For 7 crystals of space group I4/m, the table gives the density and volume per atom as MACE-MPA-0 calculations in MACE yield them. These calculations leave open whether every crystal listed here can be made. Some exist only on paper.

| crystal | density (g/cm³) | volume per atom (Å³) |
|---|---|---|
| CrHO2 | 3.407 | 10.356 |
| Mg2ZrSnO6 | 4.670 | 12.605 |
| La2ScTiO6 | 6.045 | 12.818 |
| Sr2NiWO6 | 6.645 | 12.838 |
| Sr2HfPbO6 | 7.511 | 14.524 |
| HfRuSn2O6 | 7.689 | 13.238 |
| Ta4Nb | 14.812 | 18.311 |

As a rule, the crystals with the higher density also show the larger volume per atom. Compare HfRuSn2O6 with Sr2HfPbO6: the density of HfRuSn2O6, 7.689 g/cm³, exceeds that of Sr2HfPbO6, 7.511 g/cm³, yet the volume per atom of HfRuSn2O6, 13.238 Å³, is smaller than the 14.524 Å³ of Sr2HfPbO6. To obtain the density in g/cm³, one divides the mean atomic mass in u by the volume per atom in Å³ and multiplies the result by 1.6605. The volume per atom ranges from 10.356 Å³ for CrHO2 to 18.311 Å³ for Ta4Nb.